Calculated volume per atom, effective electron mass and band gap of crystals of space group I4mm

This table collects calculated volume per atom, effective electron mass and band gap for 18 crystals of space group I4mm, obtained with r2SCAN as implemented in VASP. From the formula alone follows the mean atomic mass, so this column is not a calculated result.

\begin{tabular}{lrrrr}
\hline
crystal & volume per atom (Å³) & electron mass (mₑ) & mean atomic mass (u) & band gap (eV) \\
\hline
Hg2IF & 30.6 & 0.700 & 136.77 & 2.233 \\
Ba4BiPSe & 44.0 & 0.158 & 124.03 & 0.671 \\
SnPb2Se2S & 28.1 & 0.323 & 120.52 & 0.310 \\
Ba4BiPS & 41.8 & 0.331 & 117.33 & 0.856 \\
Ba4BiPO & 35.1 & 0.257 & 115.04 & 0.897 \\
Cs2SnI4BrCl & 42.7 & 0.343 & 111.94 & 0.759 \\
Rb2SnI4BrCl & 40.5 & 0.310 & 101.40 & 0.759 \\
Cs2TeICl5 & 35.6 & 0.603 & 77.51 & 2.397 \\
Ba3HfTiO7 & 15.0 & 0.751 & 62.53 & 2.295 \\
Cs2InAgClF5 & 20.6 & 0.448 & 61.90 & 2.502 \\
LuYCl5F & 32.2 & 0.692 & 57.52 & 4.489 \\
Sr4Cu4Se2SOF4 & 16.8 & 0.364 & 55.42 & 1.115 \\
Cs2SiCl5F & 29.2 & 0.682 & 54.46 & 4.322 \\
YScInN3 & 13.0 & 0.336 & 48.45 & 1.071 \\
Rb2KAsCl5F & 29.3 & 0.989 & 48.12 & 3.775 \\
AlGaInN3 & 10.9 & 0.497 & 42.26 & 0.484 \\
Sc4AlIn2N7 & 11.5 & 0.292 & 38.18 & 0.519 \\
KNa2CuO2 & 16.7 & 0.757 & 30.10 & 2.026 \\
\hline
\end{tabular}

Where the band gap is larger, the effective electron mass is in most cases larger too. For Ba4BiPO and AlGaInN3, the tendency is reversed. Although Ba4BiPO has the larger band gap (0.897 eV against 0.484 eV), its effective electron mass of 0.257 mₑ is smaller than that of AlGaInN3, 0.497 mₑ. The effective electron mass shows no steady trend along Ba4BiPO 0.257 mₑ, Ba4BiPS 0.331 mₑ, Ba4BiPSe 0.158 mₑ, where a single element is replaced by the next one down its group. Taking only the 3 crystals that contain phosphorus, the mean effective electron mass comes to 0.249 mₑ. The remaining crystals give 0.539 mₑ.